### Fermi velocity and density of states near the Fermi level across crystals of two elements

We calculate the Fermi velocity and density of states near the Fermi level of 15 crystals of two elements with PBE, running Elk 10.4.9, and collect the results in this table. A prior relaxation with PBEsol provides the crystal structures for these calculations. The formula alone fixes the mean atomic mass, so this column is not a calculated result.

| crystal | mean Fermi velocity (×10⁵ m/s) | DOS within 0.2 eV of the Fermi level (states/eV per atom) | mean atomic mass (u) |
|---|---|---|---|
| LiPb (CsCl type) | 13.996 | 0.34 | 107.07 |
| In2Cd (antifluorite) | 13.139 | 0.38 | 114.02 |
| CuBi (rock salt) | 12.066 | 0.45 | 136.26 |
| Pt2Si (I4/mmm) | 10.521 | 0.25 | 139.41 |
| ScAl3 (Cu3Au type) | 7.188 | 0.33 | 31.48 |
| YAu (CsCl type) | 6.082 | 0.61 | 142.94 |
| SnAs (zinc blende) | 4.734 | 0.95 | 96.82 |
| LaAg (CsCl type) | 4.665 | 1.07 | 123.39 |
| TiAl2 (P-3m1) | 3.902 | 0.93 | 33.94 |
| Cr2C (CdI2 type) | 3.796 | 0.72 | 38.67 |
| Zr2Cd (I4/mmm) | 3.596 | 0.79 | 98.29 |
| VAl2 (I4/mmm) | 2.780 | 0.92 | 34.97 |
| AgPd3 (I4/mmm) | 2.502 | 1.27 | 106.78 |
| CuPd3 (I4/mmm) | 2.439 | 1.26 | 95.70 |
| VN (zinc blende) | 2.427 | 0.99 | 32.47 |

As a rule, though not without exceptions, the density of states near the Fermi level is lower where the Fermi velocity is higher. LaAg breaks the pattern relative to VAl2. Its Fermi velocity is higher (4.665 ×10⁵ m/s against 2.780 ×10⁵ m/s), while its density of states near the Fermi level is higher (1.07 states/eV per atom against 0.92 states/eV per atom).

The Fermi velocity of SnAs (4.734 ×10⁵ m/s) is higher than that of Cr2C (3.796 ×10⁵ m/s), and still the density of states near the Fermi level of SnAs, 0.95 states/eV per atom, is higher than the 0.72 states/eV per atom of Cr2C. This pair also runs against the tendency. At 13.996 ×10⁵ m/s, the Fermi velocity of LiPb is the highest in the table. VN sits at the other end with 2.427 ×10⁵ m/s.